## Table of minimum direct gaps for crystals that contain chlorine

The workflow computed minimum direct gaps for 15 crystals that contain chlorine. It used LDA as the method and Quantum ESPRESSO as the program. The results are collected in the following table. Structure relaxation was done in a separate step with PBE+D3(BJ). The chemical formula alone gives the mean atomic mass. It is listed for reference, not as a calculated result.

```
crystal,mean atomic mass (u),minimum direct gap (eV)
SnCl4 (P2/c),52.10,2.11
Ti3SnN4Cl4 (Cmm2),38.34,1.14
MgCdCl4 (P2/m),46.42,3.49
Hf2BrN2Cl (R3m),83.39,2.40
ScTaCl8 (P2),50.95,2.07
MgZnCl4 (P2/m),38.58,3.96
ZrPCl (P3m1),52.55,1.84
AlClO (Pmmn),26.14,5.71
ZrCl4 (P2/c),46.60,3.47
YScCl6 (R3),43.32,3.93
HfNCl (Pmmn),75.98,2.13
BiTeCl (P6_3mc),124.01,1.08
SrHCl (P4/nmm),41.36,3.73
CaMgCl4 (P2/m),34.36,4.61
HfTiN2Cl2 (Pmm2),54.21,0.91
```

In this table, a larger minimum direct gap tends to go with a lower mean atomic mass. The tendency has exceptions. Compare Hf2BrN2Cl with Ti3SnN4Cl4. The minimum direct gap is 2.40 eV for Hf2BrN2Cl and 1.14 eV for Ti3SnN4Cl4, so it is larger for Hf2BrN2Cl. The mean atomic mass is 83.39 u for Hf2BrN2Cl and 38.34 u for Ti3SnN4Cl4, which is higher for Hf2BrN2Cl. Of all crystals in the table, AlClO has the largest minimum direct gap, with 5.71 eV. HfTiN2Cl2 has the smallest, with 0.91 eV.